Crystals that contain aluminium: calculated Poisson's ratio and volume per atom

Listed below are 9 crystals that contain aluminium, each with its Poisson's ratio and volume per atom as calculated with PBEsol in VASP.

```
crystal,structure,Poisson's ratio,volume per atom (Å³)
Al4SiO8,C2/m,0.260,9.59
Al2Ga3InP6,P-4m2,0.264,21.05
Al2GaSb2P,Imm2,0.266,25.87
Al3Cu,P4/mmm,0.272,14.72
Al6Sb2As3P,P31m,0.279,24.42
Al2RuOs,P4/mmm,0.283,13.32
Al3Pd2,P-3m1,0.283,15.78
InAlN2,P-4m2,0.296,12.77
AlPb3,Cu3Au type,0.411,27.58
```

Judging from this table, the volume per atom says little about the Poisson's ratio. Between Al4SiO8 and AlPb3 lies the full spread in Poisson's ratio, from 0.260 to 0.411.